## The maximum zone-centre phonon frequency without LO shift, mean nearest-neighbour distance, density and minimum optical phonon frequency of crystals that contain iodine

Here we collect the maximum zone-centre phonon frequency without LO shift, mean nearest-neighbour distance, density and minimum optical phonon frequency of 14 crystals that contain iodine. Every value was calculated with SevenNet-0, using SevenNet 0.13.0.

| crystal | structure | max. phonon at Γ, no LO shift (cm⁻¹) | mean nearest-neighbour distance (Å) | density (g/cm³) | min. optical phonon at Γ (cm⁻¹) |
|---|---|---|---|---|---|
| Hg2BiI | P3m1 | 88.9 | 2.95 | 8.6 | 16 |
| K2GaAuI6 | P4/mmm | 118.2 | 3.09 | 4.6 | −37 |
| K2TlAuI6 | P4/mmm | 159.9 | 3.16 | 4.6 | −40 |
| K5I2N | P4/mmm | 201.3 | 3.26 | 2.5 | −49 |
| BaPbI2F2 | R-3m | 215.5 | 3.00 | 5.2 | −110 |
| PdPtPI | P3m1 | 252.3 | 2.58 | 9.6 | −33 |
| K2AlAuI6 | P4/mmm | 279.8 | 3.01 | 4.5 | −31 |
| Ba2IN | R-3m | 285.3 | 3.05 | 5.3 | 53 |
| BaSrI2F2 | P2_1/m | 321.0 | 2.75 | 4.0 | 20 |
| KIF2 | R-3m | 364.5 | 2.23 | 3.5 | 41 |
| Bi4PIO4 | C2/m | 416.7 | 2.46 | 8.9 | −44 |
| Na2Li2I2O | I4/mmm | 552.1 | 2.34 | 3.4 | 31 |
| Cd2Ge2I3N3 | R3 | 589.1 | 2.35 | 5.0 | −44 |
| Mg4SbI2N | I-4m2 | 698.8 | 2.54 | 4.1 | −305 |

As a rule of thumb, the mean nearest-neighbour distance tends to be smaller where the maximum zone-centre phonon frequency without LO shift is higher. There are exceptions. Not all crystals follow this pattern. The maximum zone-centre phonon frequency without LO shift is higher for Mg4SbI2N (698.8 cm⁻¹) than for KIF2 (364.5 cm⁻¹), whereas the mean nearest-neighbour distance of Mg4SbI2N (2.54 Å) is larger than that of KIF2 (2.23 Å). Looking down the maximum zone-centre phonon frequency without LO shift column, the largest value belongs to Mg4SbI2N (698.8 cm⁻¹) and the smallest to Hg2BiI (88.9 cm⁻¹). If you see a negative frequency in this phonon table, read it as an imaginary frequency. It means the structure cannot stay stable in this form.